Listed: net spin moment per atom and density of 10 crystals of space group P2. All values were calculated with PBE in VASP.

| crystal | net moment per atom (μB) | density (g/cm³) |
|---|---|---|
| NiPt | 0.5 | 15.6 |
| FeCoW2O8 | 0.6 | 7.6 |
| CrCo2WO8 | 0.2 | 6.9 |
| TaVTe4Se4 | 0.0 | 6.7 |
| ZrHf2MoO8 | 0.2 | 6.7 |
| HfTiMo2O8 | 0.3 | 5.8 |
| HfTiVMoO8 | 0.2 | 5.6 |
| HfTi2VSe8 | 0.1 | 5.4 |
| Li2MnFeO4 | 0.0 | 4.3 |
| HfTi2VS8 | 0.1 | 3.8 |

Mean net spin moment per atom: 0.1 μB for the 4 crystals that contain vanadium, 0.3 μB for all others. A larger net spin moment per atom tends to go with a higher density, though not in every case. Against the tendency, the density of HfTiVMoO8 is lower than that of TaVTe4Se4 (5.6 g/cm³ against 6.7 g/cm³), although HfTiVMoO8 has the larger net spin moment per atom (0.2 μB against 0.0 μB).